Using MACE-MPA-0 in MACE, we calculated the density and mean nearest-neighbour distance of 9 crystals that contain iron, and the results are listed below. The mean atomic mass is not a calculated result. It follows directly from the formula.

| crystal | mean atomic mass (u) | density (g/cm³) | mean nearest-neighbour distance (Å) |
|---|---|---|---|
| TiFeP (half-Heusler) | 44.90 | 5.42 | 2.37 |
| Fe3Si (Pm-3n) | 48.91 | 7.17 | 2.31 |
| FeSn (P6/mmm) | 87.28 | 8.11 | 2.66 |
| Fe2Ni3 (Immm) | 57.55 | 8.42 | 2.50 |
| Fe3Ni2Pd4Si3 (P-3m1) | 66.24 | 8.46 | 2.42 |
| MnFe2Pd9 (P4/mmm) | 93.70 | 10.37 | 2.74 |
| GaFeNiPt (F-43m) | 94.84 | 11.54 | 2.61 |
| Fe3CoNi5Pt3 (Pmmm) | 92.10 | 12.19 | 2.55 |
| FeCoPt2 (P4/mmm) | 126.23 | 15.16 | 2.68 |

The table spans mean nearest-neighbour distance values from 2.31 Å for Fe3Si up to 2.74 Å for MnFe2Pd9. Crystals with a higher mean atomic mass tend to have a larger mean nearest-neighbour distance as well, though there are exceptions. Exceptions exist. Take Fe3Si: its mean atomic mass, 48.91 u, is higher than that of TiFeP, 44.90 u. Yet its mean nearest-neighbour distance, 2.31 Å, is smaller than that of TiFeP, 2.37 Å.